# Overview of density of states near the Fermi level, surface energy and work function in films with (11-20) faces that contain platinum

The following 9 films with (11-20) faces that contain platinum were calculated with PBEsol in Quantum ESPRESSO. The table gives their density of states near the Fermi level, surface energy and work function.

| crystal | crystal structure | film | DOS within 0.2 eV of the Fermi level (states/eV per atom) | surface energy (J/m²) | work function (eV) |
|---|---|---|---|---|---|
| CoNiPt2Si2(11-20) | R3m | 7.7 Å | 0.65 | 2.167 | 5.1 |
| AuPt(11-20) | R-3m | 4.2 Å | 1.30 | 1.916 | 5.2 |
| MnAlPt(11-20) | P6_3/mmc | 4.3 Å | 0.90 | 1.859 | 4.8 |
| Ni2Pt2SiGe(11-20) | P3m1 | 5.9 Å | 0.68 | 1.806 | 4.9 |
| Al2NiCuPt(11-20) | P3m1 | 4.1 Å | 0.50 | 1.644 | 4.6 |
| CuPtSn2(11-20) | P-3m1 | 6.2 Å | 0.48 | 1.127 | 4.4 |
| PtTeSe(11-20) | P3m1 | 7.9 Å | 0.67 | 1.005 | 5.1 |
| Li2Pt(11-20) | P6/mmm | 10.4 Å | 0.26 | 1.002 | 3.6 |
| Pt2Te2SeS(11-20) | P3m1 | 3.9 Å | 0.47 | 0.680 | 4.4 |

Across the table, AuPt(11-20) is at the top end of the density of states near the Fermi level range with 1.30 states/eV per atom, and Li2Pt(11-20) is at the bottom end with 0.26 states/eV per atom. There is a positive tendency: where the work function is larger, the density of states near the Fermi level is usually higher. CoNiPt2Si2(11-20) is an exception to this: its work function is larger than that of MnAlPt(11-20) (5.1 eV against 4.8 eV), yet its density of states near the Fermi level is lower (0.65 states/eV per atom against 0.90 states/eV per atom).